### Maximum zone-centre phonon frequency without LO shift, elastic constant C33 and lattice parameter a for crystals of space group P-4m2 that contain phosphorus

The table below covers 7 crystals of space group P-4m2 that contain phosphorus. For each one it gives the maximum zone-centre phonon frequency without LO shift, elastic constant C33 and lattice parameter a as I computed them with r2SCAN in VASP.

```
crystal     max. phonon at Γ, no LO shift (cm⁻¹)  C33 (GPa)  a (Å)
In4Sb3P                                      275         70   4.52
In3AgP2Te2                                   306         73   4.32
In3AuP2Te2                                   302         78   4.33
In3CuP2Te2                                   310         82   4.28
GaInP2                                       346        118   4.00
Ga2PN                                        505        165   3.53
B2AsP                                        767        325   3.29
```

The elastic constant C33 ranges from 70 GPa for In4Sb3P up to 325 GPa for B2AsP. In general, the elastic constant C33 and the maximum zone-centre phonon frequency without LO shift go up together here. Where the elastic constant C33 is higher, the maximum zone-centre phonon frequency without LO shift tends to be higher too. It doesn't hold for every pair. For In3AuP2Te2 I get an elastic constant C33 of 78 GPa and a maximum zone-centre phonon frequency without LO shift of 302 cm⁻¹, for In3AgP2Te2 an elastic constant C33 of 73 GPa and a maximum zone-centre phonon frequency without LO shift of 306 cm⁻¹, so In3AuP2Te2 has the higher elastic constant C33 but its maximum zone-centre phonon frequency without LO shift is lower.